# Work function and density of states near the Fermi level for a set of films that contain aluminium

Listed here are work function and density of states near the Fermi level for 16 films that contain aluminium. They were obtained from calculations with the unnamed code at the r2SCAN+SOC level. Geometry relaxation had been carried out with r2SCAN and was not repeated here.

| crystal | crystal structure | film | work function (eV) | DOS within 0.2 eV of the Fermi level (states/eV per atom) |
|---|---|---|---|---|
| ThAlRh(10-10) | P-62m | 6.1 Å | 2.81 | 0.625 |
| Th2Al(101) | I4/mcm | 6.7 Å | 3.17 | 1.305 |
| Ti4AlRu5(101) | P4/mmm | 11.9 Å | 3.55 | 0.354 |
| LaAlSi2(11-20) | P-3m1 | 10.4 Å | 3.57 | 0.320 |
| Zr3AlIn2(110) | P4/mmm | 6.5 Å | 3.86 | 1.013 |
| V3Al2WC2(11-20) | P3m1 | 4.4 Å | 4.05 | 0.419 |
| Al4CuRu(100) | I422 | 5.9 Å | 4.12 | 0.598 |
| Ta2AlC(10-10) | P6_3/mmc | 10.6 Å | 4.23 | 0.412 |
| Al2Pt(311) | antifluorite | 3.6 Å | 4.32 | 0.663 |
| Al4CuPt(11-20) | R-3m | 4.1 Å | 4.52 | 0.535 |
| TaAl5Rh4(110) | P4/mmm | 6.2 Å | 4.65 | 0.609 |
| TiAl5Ru6(010) | Cmmm | 6.3 Å | 4.71 | 0.827 |
| Al6Cu3Ir(11-20) | P3m1 | 8.3 Å | 4.72 | 0.257 |
| Al3CuRu2(110) | P4/mmm | 8.6 Å | 4.77 | 0.450 |
| Al3Ru4Mo(100) | I4/mmm | 10.6 Å | 4.88 | 0.606 |
| AlCu3Pt4(100) | I4/mmm | 9.9 Å | 5.03 | 0.376 |

The largest work function in the table belongs to AlCu3Pt4(100) (5.03 eV), the smallest to ThAlRh(10-10) (2.81 eV). Sorting the crystals by work function gives no systematic ordering of the density of states near the Fermi level. TiAl5Ru6(010) and Al6Cu3Ir(11-20) have nearly the same work function (4.71 eV and 4.72 eV) but clearly different densities of states near the Fermi level (0.827 states/eV per atom and 0.257 states/eV per atom). The 5 crystals that contain copper have a mean work function of 4.63 eV. For the others the mean is 3.98 eV.